# Computed minimum direct gap, volume per atom and formation energy for a set of crystals that contain gallium

Values of minimum direct gap, volume per atom and formation energy are given for 9 crystals that contain gallium. They were obtained from PBE calculations run in Quantum ESPRESSO.

| crystal | structure | minimum direct gap (eV) | volume per atom (Å³) | formation energy (eV/atom) |
|---|---|---|---|---|
| MgGa2O4 | spinel | 3.2 | 10.75 | −2.11 |
| YAlGaN3 | P2_1 | 2.6 | 13.10 | −1.09 |
| AlGa2SbAs2 | Cm | 0.3 | 25.62 | −0.30 |
| Ba3GaPO7 | P6_3mc | 3.3 | 18.63 | −2.56 |
| ScGaInN3 | P3m1 | 1.6 | 11.40 | −0.49 |
| Al3GaO6 | R-3 | 4.7 | 9.06 | −2.67 |
| Y6ScGaN8 | C2/m | 0.7 | 13.77 | −1.47 |
| Sc2AlGaIn2N6 | Cm | 1.7 | 13.75 | −0.80 |
| AlGaO3 | R32 | 3.9 | 9.43 | −2.37 |

The volume per atom ranges from 9.06 Å³ for Al3GaO6 to 25.62 Å³ for AlGa2SbAs2. Crystals with a larger minimum direct gap tend to have a smaller volume per atom. Counter to this, Ba3GaPO7 combines a larger minimum direct gap than ScGaInN3 (3.3 eV against 1.6 eV) with a larger volume per atom (18.63 Å³ against 11.40 Å³). Volumes calculated with PBE are usually slightly larger than measured ones. The densities are correspondingly slightly too low. Calculations of this kind do not show whether all of these crystals can be made. Some of them exist only on paper.